Band gap and electron affinity for films with (11-20) faces that contain arsenic

The table holds calculated band gap and electron affinity. It covers 8 films with (11-20) faces that contain arsenic. The method is HSE06, and the program is the unnamed code. Before these calculations, all structures had been relaxed with r2SCAN.

```
crystal             crystal structure    film  band gap (eV)  electron affinity (eV)
BaHfAs2(11-20)                   R-3m   4.0 Å          1.625                     2.6
Ga2In3As3P2(11-20)                R3m   8.2 Å          1.810                     3.6
AlGa4As5(11-20)                   R3m   8.0 Å          1.677                     3.8
CuSiAsS(11-20)                    R3m   3.8 Å          1.994                     3.8
Ga3InSb2As2(11-20)               P3m1  10.7 Å          1.182                     3.8
Al3InBAs5(11-20)                  R3m   7.9 Å          1.591                     3.9
GaInAs2(11-20)                    R3m   6.2 Å          0.930                     4.4
CuGeAsSe(11-20)                   R3m   7.9 Å          0.908                     4.6
```

A larger electron affinity tends to go with a smaller band gap. CuSiAsS(11-20) and BaHfAs2(11-20) are one exception to this. The electron affinity of CuSiAsS(11-20) is larger (3.8 eV against 2.6 eV). Its band gap is larger (1.994 eV against 1.625 eV). The band gap ranges from 0.908 eV for CuGeAsSe(11-20) to 1.994 eV for CuSiAsS(11-20).